# Table of elastic constant C12, Poisson's ratio and elastic constant C13 for crystals that contain hafnium

Each of the 8 crystals that contain hafnium below is given with its elastic constant C12, Poisson's ratio and elastic constant C13. These were calculated with PET-OMAD-S in UPET.

```
crystal   structure  C12 (GPa)  Poisson's ratio  C13 (GPa)
HfTi3B8      P6/mmm       41.1            0.114       93.8
HfTa3C4      I4/mmm      120.0            0.267      116.3
HfVN2          R-3m      163.3            0.272      193.3
HfTiGe2        R-3m       65.6            0.302       96.8
HfW2N3        P-3m1      247.4            0.345      308.2
HfPd2        I4/mmm      168.2            0.364      124.6
Hf3Ge3N8        P-6      129.6            0.378       90.2
Hf3Si3N8       P31c      153.4            0.390      111.6
```

- At 308.2 GPa, the elastic constant C13 of HfW2N3 is the highest here. The elastic constant C13 of Hf3Ge3N8, 90.2 GPa, is the lowest.
- The elastic constant C13 and the elastic constant C12 tend to go together. A higher elastic constant C13 usually comes with a higher elastic constant C12.
- This does not hold for HfTiGe2 and Hf3Ge3N8. HfTiGe2 has the higher elastic constant C13 of the two, 96.8 GPa against 90.2 GPa. Its elastic constant C12 of 65.6 GPa is lower than the 129.6 GPa of Hf3Ge3N8.
- The 4 crystals that contain nitrogen have a mean elastic constant C13 of 175.8 GPa. The rest average 107.9 GPa.